**Computed values: Fermi velocity, mean nearest-neighbour distance and density of states near the Fermi level of crystals that contain nitrogen**

In this example, SIESTA and RPBE were used to calculate the Fermi velocity, mean nearest-neighbour distance and density of states near the Fermi level for 12 crystals that contain nitrogen, and the results are collected in the table below.

```json
[
  {"crystal": "VN (rock salt)", "mean Fermi velocity (×10⁵ m/s)": 4.1, "mean nearest-neighbour distance (Å)": 2.0762, "DOS within 0.2 eV of the Fermi level (states/eV per atom)": 0.88},
  {"crystal": "NbN (zinc blende)", "mean Fermi velocity (×10⁵ m/s)": 3.7, "mean nearest-neighbour distance (Å)": 2.0746, "DOS within 0.2 eV of the Fermi level (states/eV per atom)": 0.71},
  {"crystal": "CrMoN2 (Pmm2)", "mean Fermi velocity (×10⁵ m/s)": 3.2, "mean nearest-neighbour distance (Å)": 2.1115, "DOS within 0.2 eV of the Fermi level (states/eV per atom)": 0.68},
  {"crystal": "MgN2 (I4/mmm)", "mean Fermi velocity (×10⁵ m/s)": 3.9, "mean nearest-neighbour distance (Å)": 1.5919, "DOS within 0.2 eV of the Fermi level (states/eV per atom)": 0.56},
  {"crystal": "VN (NiAs type)", "mean Fermi velocity (×10⁵ m/s)": 2.6, "mean nearest-neighbour distance (Å)": 2.0861, "DOS within 0.2 eV of the Fermi level (states/eV per atom)": 0.53},
  {"crystal": "ZrTiN2 (P4/mmm)", "mean Fermi velocity (×10⁵ m/s)": 7.1, "mean nearest-neighbour distance (Å)": 2.2350, "DOS within 0.2 eV of the Fermi level (states/eV per atom)": 0.44},
  {"crystal": "TiN (rock salt)", "mean Fermi velocity (×10⁵ m/s)": 6.9, "mean nearest-neighbour distance (Å)": 2.1383, "DOS within 0.2 eV of the Fermi level (states/eV per atom)": 0.44},
  {"crystal": "NbMoN2 (Pmm2)", "mean Fermi velocity (×10⁵ m/s)": 4.3, "mean nearest-neighbour distance (Å)": 2.2203, "DOS within 0.2 eV of the Fermi level (states/eV per atom)": 0.42},
  {"crystal": "HfNbCN (R3m)", "mean Fermi velocity (×10⁵ m/s)": 6.4, "mean nearest-neighbour distance (Å)": 2.2602, "DOS within 0.2 eV of the Fermi level (states/eV per atom)": 0.35},
  {"crystal": "ZrN (rock salt)", "mean Fermi velocity (×10⁵ m/s)": 10.1, "mean nearest-neighbour distance (Å)": 2.3121, "DOS within 0.2 eV of the Fermi level (states/eV per atom)": 0.34},
  {"crystal": "ZrMoN2 (P-3m1)", "mean Fermi velocity (×10⁵ m/s)": 3.4, "mean nearest-neighbour distance (Å)": 2.2397, "DOS within 0.2 eV of the Fermi level (states/eV per atom)": 0.33},
  {"crystal": "HfN (rock salt)", "mean Fermi velocity (×10⁵ m/s)": 10.6, "mean nearest-neighbour distance (Å)": 2.2884, "DOS within 0.2 eV of the Fermi level (states/eV per atom)": 0.31}
]
```

Next, compare mean nearest-neighbour distance and density of states near the Fermi level. In this table, a larger mean nearest-neighbour distance usually goes along with a lower density of states near the Fermi level. Not every pair follows it. Compare VN (rock salt) and MgN2: the mean nearest-neighbour distance of VN (rock salt) is 2.0762 Å, that of MgN2 is 1.5919 Å, but for the density of states near the Fermi level we find 0.88 states/eV per atom for VN (rock salt) and 0.56 states/eV per atom for MgN2, so the density of states near the Fermi level of VN (rock salt) is higher. The largest mean nearest-neighbour distance belongs to ZrN, at 2.3121 Å. At the other end sits MgN2, whose mean nearest-neighbour distance of 1.5919 Å is the smallest in the table. Look at VN (rock salt) next to VN (NiAs type). Both have about the same mean nearest-neighbour distance (2.0762 Å against 2.0861 Å), but the density of states near the Fermi level is 0.88 states/eV per atom for VN (rock salt) and 0.53 states/eV per atom for VN (NiAs type). No steady trend appears in TiN 2.1383 Å, ZrN 2.3121 Å, HfN 2.2884 Å. Going down the group for the one element that changes, the mean nearest-neighbour distance goes up at some steps and down at others.